# Calculated surface energy and mean nearest-neighbour distance for films with (0001) faces

I ran MEAM calculations in LAMMPS 22 Jul 2025 for 9 films with (0001) faces, and the table collects their surface energy and mean nearest-neighbour distance.

```
crystal         crystal structure    film  surface energy (J/m²)  mean nearest-neighbour distance (Å)
Pb(0001)                      hcp  11.9 Å                  0.353                                3.414
Li(0001)                     R-3m   7.4 Å                  0.369                                3.016
Ag(0001)                     R-3m  21.0 Å                  0.823                                2.860
Cu(0001)                      hcp   4.1 Å                  1.134                                2.471
Ni(0001)                      hcp   6.0 Å                  1.546                                2.471
MnFe2Ni9(0001)              P-3m1  12.1 Å                  1.819                                2.482
Co(0001)                      hcp  14.1 Å                  2.099                                2.471
Ti(0001)                      hcp  13.7 Å                  2.144                                2.900
Fe4Co(0001)                  R-3m  12.3 Å                  2.737                                2.417
```

Mean nearest-neighbour distance ranges from 2.417 Å for Fe4Co(0001) up to 3.414 Å for Pb(0001). Sorting by surface energy puts the crystals roughly, but not exactly, in order of falling mean nearest-neighbour distance. One case against the trend: for Ti(0001) the surface energy is 2.144 J/m² and the mean nearest-neighbour distance is 2.900 Å, for Cu(0001) the surface energy is 1.134 J/m² and the mean nearest-neighbour distance is 2.471 Å. The higher surface energy here comes with the larger mean nearest-neighbour distance.